This table collects calculated maximum gap near the Fermi level and maximum atomic spin moment for 8 point defects in crystals that contain tantalum. The calculations used LDA and were carried out in GPAW. Before the present calculations, each structure was relaxed with r2SCAN.

```
crystal,crystal structure,defect,max. gap near the Fermi level (eV),max. spin moment of an atom (μB)
Ta2O5,Cmmm,25% Mo,1.25,0.7
Cs3TaO8,I-42m,"Cl-doped, cell of 24 atoms",2.03,0.3
SrTa2O6,P4/mmm,"Sr interstitial, cell of 37 atoms",2.39,0.0
LuScTa2O8,P2,"Mo-doped, cell of 24 atoms",2.49,0.7
LiTaO3,R3c,"Ba-doped, cell of 40 atoms",2.58,0.4
YTaGe2O8,I-4m2,"Ge vacancy (site 2 of 2), cell of 35 atoms",2.78,0.4
Li2TaSbO6,R3,"Ti-doped, cell of 40 atoms",2.98,0.1
Y2TaNbO8,C2,"Hf-doped, cell of 24 atoms",3.31,0.6
```

In this set, the maximum gap near the Fermi level does not follow the maximum atomic spin moment in any clear way. The largest and smallest values of maximum gap near the Fermi level are found for Hf-doped Y2TaNbO8 (3.31 eV) and Ta2O5 with 25% Mo (1.25 eV) respectively.